Volume per atom and density, crystals that contain tin

Calculated volume per atom and density of 14 crystals that contain tin. Method PBE, program CP2K 2026.2. Unlike the other columns, mean atomic mass follows directly from the formula.

```
crystal,volume per atom (Å³),density (g/cm³),mean atomic mass (u)
Cs2Sn2I3Br3 (Pmmm),46.5,4.0,112.37
SiSn7 (P3m1),34.8,5.1,107.38
SiGe4Sn3 (R3),25.6,5.5,84.34
Ca3Zr3Sn2C2 (P-4m2),21.5,5.1,65.53
Li4Mg2SnPb (R-3m),19.7,4.2,50.28
Ti3Sn3S2O2 (C2),18.7,5.3,59.58
CaSnO2 (R3m),17.7,4.5,47.70
SnF2 (fluorite),17.3,5.0,52.24
ZrSnPb2O6 (Pmm2),14.8,8.1,72.03
Ca2SnPbO6 (I4/m),14.1,5.9,50.21
Sn3PbO8 (Cmmm),13.4,7.2,57.61
HfSn3O8 (C2/m),12.8,7.2,55.22
HfSn3O8 (I-42m),12.0,7.7,55.22
Si7SnC8 (F-43m),11.1,3.8,25.71
```

Mostly, a crystal with a higher mean atomic mass also has a larger volume per atom. Against the trend, HfSn3O8 (C2/m) has a higher mean atomic mass than CaSnO2, 55.22 u against 47.70 u, while its volume per atom of 12.8 Å³ is smaller than the 17.7 Å³ of CaSnO2. Cs2Sn2I3Br3 has the largest volume per atom (46.5 Å³), and Si7SnC8 has the smallest volume per atom (11.1 Å³). The 7 crystals that contain oxygen have a mean volume per atom of 14.8 Å³, the others 25.2 Å³.

With PBE, volumes usually come out a little above measured values, and densities a little below.